### A computational survey of electron affinity and ionisation energy in films that contain sodium

Using LDA within GPAW 26.7.0, we calculated the electron affinity and ionisation energy of 19 films that contain sodium. The results are collected in the table.

| crystal | crystal structure | film | electron affinity (eV) | ionisation energy (eV) |
|---|---|---|---|---|
| RbKNa2H4(110) | – | 10 Å, Rb at the surface | 0.94 | 3.26 |
| NaF(001) | rock salt | 11.3 Å | 1.21 | 7.17 |
| KNaH2(110) | P4/mmm | 7.7 Å | 1.46 | 3.88 |
| NaLaO2(11-20) | R-3m | 7.2 Å | 1.51 | 3.96 |
| NaCNO(11-20) | R3m | 3.5 Å | 1.90 | 6.85 |
| NaYF4(11-20) | R-3m | 5.7 Å | 1.97 | 7.96 |
| KNa2TlH4(110) | – | 10 Å, Tl at the surface | 2.31 | 3.68 |
| Na4Br2O(001) | I4/mmm | 14.5 Å | 2.34 | 4.50 |
| Na2BrCl(11-20) | R-3m | 8.0 Å | 2.39 | 6.27 |
| NaBiF4(11-20) | R-3m | 4.0 Å | 2.46 | 6.88 |
| Na2S(110) | antifluorite | 15.8 Å | 2.61 | 4.83 |
| Na3Bi(0001) | P6_3/mmc | 14.4 Å | 2.90 | 3.01 |
| NaLuS2(11-20) | R-3m | 7.6 Å | 2.91 | 5.30 |
| NaAlSeS(11-20) | R3m | 5.4 Å | 3.18 | 4.76 |
| NaTiAsCl(11-20) | R3m | 7.0 Å | 3.34 | 3.38 |
| KNa2AgH4(110) | – | 10 Å, Ag at the surface | 3.35 | 4.31 |
| NaAlSi(100) | – | 8 Å, Al at the surface | 3.48 | 3.50 |
| NaNbSeS(11-20) | P-6m2 | 8.5 Å | 3.78 | 3.92 |
| NaAg2SbS4(100) | I-42m | 12.1 Å | 4.68 | 5.61 |

For the crystals listed, the electron affinity shows no evident dependence on the ionisation energy. Of all entries, NaYF4(11-20) shows the highest ionisation energy, 7.96 eV, whereas the ionisation energy of Na3Bi(0001), 3.01 eV, is the lowest.

Separating the 3 crystals that contain fluorine from the rest gives mean ionisation energy values of 7.34 eV and 4.44 eV, respectively. NaLaO2(11-20) and NaNbSeS(11-20) are almost identical in ionisation energy, with 3.96 eV and 3.92 eV, but differ markedly in electron affinity: 1.51 eV against 3.78 eV.